Results for crystals that contain aluminium: effective hole mass, effective electron mass and band gap

Listed below are the calculated effective hole mass, effective electron mass and band gap of 12 crystals that contain aluminium. All values come from rSCAN calculations carried out in VASP 6.6.1. The geometries used here come from a relaxation carried out beforehand with r2SCAN.

```
crystal      structure  hole mass (mₑ)  electron mass (mₑ)  band gap (eV)
Al4GaSb2As3        R3m             0.2               0.092            0.4
SrTiAl2O6       P4/mmm             0.7               0.983            0.5
BaTiAl2O6       P4/mmm             1.9               1.051            0.6
AlIn5N6             R3             0.3               0.080            0.6
AlGa2SbAs2       I-4m2             0.1               0.063            0.7
Y3Sc2AlN6           Cm             0.5               0.253            0.7
Al2Ga2SbP3          Pm             0.3               0.288            0.8
AlGaIn6S8         Amm2             0.6               0.416            1.0
Al2In3As3P2        R3m             0.2               0.085            1.0
AlBiO3           P-3m1             1.4               0.396            1.9
BaZrAl2O6       P4/mmm             1.9               0.655            2.1
BaHfAl2O6       P4/mmm             2.0               0.582            2.5
```

Among these crystals, the effective electron mass of BaTiAl2O6 is the largest, at 1.051 mₑ. That of AlGa2SbAs2 is the smallest, at 0.063 mₑ. As a general tendency, the effective hole mass is larger where the effective electron mass is larger. The tendency does not hold for every pair. For Al4GaSb2As3, the effective electron mass is larger than for AlIn5N6 (0.092 mₑ and 0.080 mₑ), but the effective hole mass is smaller (0.2 mₑ and 0.3 mₑ). For BaTiAl2O6 1.051 mₑ, BaZrAl2O6 0.655 mₑ, BaHfAl2O6 0.582 mₑ, where one element is replaced by the next one down its group, the effective electron mass decreases at each step. For the 5 crystals that contain oxygen, the effective electron mass averages 0.733 mₑ. The other crystals average 0.182 mₑ.